### Results for films that contain aluminium: band gap and electron affinity

The table gives band gap and electron affinity for 13 films that contain aluminium, calculated with PBE in GPAW. The structures used here were relaxed in advance at the r2SCAN level.

| crystal | crystal structure | film | band gap (eV) | electron affinity (eV) |
|---|---|---|---|---|
| Al2GaAs3(010) | Imm2 | 6.1 Å | 0.402 | 4.69 |
| AlInSbP(11-20) | R3m | 6.4 Å | 0.464 | 4.63 |
| AlGaInAs3(11-20) | P3m1 | 6.2 Å | 0.468 | 4.58 |
| Al3AsPN(11-20) | P3m1 | 5.5 Å | 0.654 | 4.44 |
| GaAlSb2(010) | Pmc2_1 | 15.0 Å | 0.702 | 3.76 |
| AlSb(110) | zinc blende | 13.1 Å | 0.749 | 3.92 |
| Al2SbP(110) | – | 9 Å, P at the surface | 0.773 | 4.30 |
| AlGaBAs3(11-20) | P3m1 | 7.7 Å | 0.855 | 4.13 |
| AlAgO2(010) | Pna2_1 | 6.9 Å | 0.948 | 4.86 |
| Al2InAs3(11-20) | P3m1 | 8.2 Å | 1.225 | 4.00 |
| AlN(110) | zinc blende | 4.7 Å | 1.654 | 3.45 |
| AlInP2(100) | Pmn2_1 | 8.0 Å | 1.966 | 3.59 |
| AlGaIn2P4(010) | Cm | 4.0 Å | 2.033 | 3.49 |

Of the crystals listed, AlGaIn2P4(010) has the largest band gap (2.033 eV). The smallest belongs to Al2GaAs3(010) (0.402 eV). A larger band gap tends to go with a smaller electron affinity, though not in every case.

AlAgO2(010) goes against this. Its band gap is larger than that of Al3AsPN(11-20) (0.948 eV against 0.654 eV), yet its electron affinity is larger (4.86 eV against 4.44 eV). AlGaBAs3(11-20) and GaAlSb2(010) give one more counter-example. With the larger band gap of the two, 0.855 eV against 0.702 eV, AlGaBAs3(11-20) still has the larger electron affinity: 4.13 eV against 3.76 eV.